Calculated Debye temperature, density, Young's modulus and maximum zone-centre phonon frequency without LO shift of crystals that contain gold

This table lists the Debye temperature, density, Young's modulus and maximum zone-centre phonon frequency without LO shift of 15 crystals that contain gold. All values were calculated with PET-OMat-S in UPET.

```
crystal	structure	elastic Debye temperature (K)	density (g/cm³)	Young's modulus (GPa)	max. phonon at Γ, no LO shift (cm⁻¹)
InNiAu2	P4/mmm	187.6	14.0	79.50	163.0
AuPd3	Cu3Au type	224.8	13.5	105.71	194.0
Fe2Co3Au3	P4mm	268.0	13.1	131.50	230.7
NiAuPd2	P3m1	245.8	13.0	116.39	233.5
NiCuAuSn	Pmm2	205.2	11.6	75.22	205.1
CuAuPd4Sn2	Pmmm	232.7	11.5	99.03	184.1
NiAuSnBi	P3m1	188.0	11.2	74.14	207.1
Cu6Au	R-3m	276.9	10.6	108.84	246.6
CoAgAu4Sn6	P3m1	165.9	10.2	54.56	218.9
In2NiAu	P2/m	209.6	9.9	78.18	209.6
LaNbCoAu	Amm2	194.5	9.5	67.87	178.4
Cu5Au3Sn8	Pm	203.0	9.2	69.09	231.0
AuSnTeSe	R3m	143.3	8.4	37.03	133.5
LiAu2H6	P321	281.1	8.0	65.31	1279.3
In3CuAu2Sn6	P-3m1	116.0	7.7	22.86	149.5
```

The Young's modulus and the density tend to rise together in this table. A crystal with a higher Young's modulus will most often have a higher density. A few may break the pattern. Here is a case that breaks the rule. NiAuPd2 has a Young's modulus of 116.39 GPa, InNiAu2 one of 79.50 GPa. So the Young's modulus is higher for NiAuPd2. Its density is 13.0 g/cm³, though, and that is lower than 14.0 g/cm³ for InNiAu2.